The table below gives the shear modulus and bulk modulus of 9 crystals that contain phosphorus, calculated with PBE+D3(BJ) in GPAW.

\begin{tabular}{lrr}
\hline
crystal & shear modulus (GPa) & bulk modulus (GPa) \\
\hline
GaB3P4 (P-43m) & 110.5 & 139 \\
AlP (zinc blende) & 47.0 & 89 \\
LiBeP (P4/nmm) & 50.4 & 71 \\
InP (zinc blende) & 31.8 & 66 \\
AsP (R3m) & 49.8 & 61 \\
Mg2PCl (R3m) & 11.6 & 35 \\
HfPI (P3m1) & 24.5 & 33 \\
Mg2PBr (R3m) & 11.3 & 32 \\
AsPI6 (R3) & 10.2 & 15 \\
\hline
\end{tabular}

- Where the shear modulus is higher, the bulk modulus is generally higher too.
- Compare LiBeP with AlP: the shear modulus is 50.4 GPa for LiBeP and 47.0 GPa for AlP, so higher for LiBeP, whereas the bulk modulus of LiBeP, 71 GPa, is lower than that of AlP, 89 GPa.
- The shear modulus ranges from 10.2 GPa for AsPI6 to 110.5 GPa for GaB3P4.